Maximum atomic spin moment and density of states near the Fermi level of crystals that contain oxygen from calculation

The maximum atomic spin moment and density of states near the Fermi level in this table belong to 11 crystals that contain oxygen and result from calculations with LDA in GPAW. A separate PBEsol relaxation fixed the crystal structures before this step. The column with the mean atomic mass follows from the formula and does not depend on the calculations.

```
crystal             max. spin moment of an atom (μB)  mean atomic mass (u)  DOS within 0.2 eV of the Fermi level (states/eV per atom)
VPb2SbO6 (Amm2)                                 1.29                    68                                                        0.3
Ba2TaVO6 (P4/mmm)                               1.24                    60                                                        0.3
Ba2VSbO6 (P4/mmm)                               1.16                    54                                                        0.3
ZnCu2SnO4 (P-3m1)                               0.00                    47                                                        0.6
KVSeO (Pmm2)                                    1.71                    46                                                        0.5
Sr2TiMoO6 (I4/m)                                0.00                    42                                                        0.3
CaRu2GeO6 (Fm-3m)                               0.72                    41                                                        0.8
SrZrFe2O6 (P4/mmm)                              1.69                    39                                                        0.6
CoO (rock salt)                                 2.20                    37                                                        2.0
TiNb2O6 (P-3m1)                                 0.52                    37                                                        0.7
LiNiO2 (R-3m)                                   0.72                    24                                                        0.6
```

If you sort by density of states near the Fermi level, the maximum atomic spin moments come out with no clear pattern.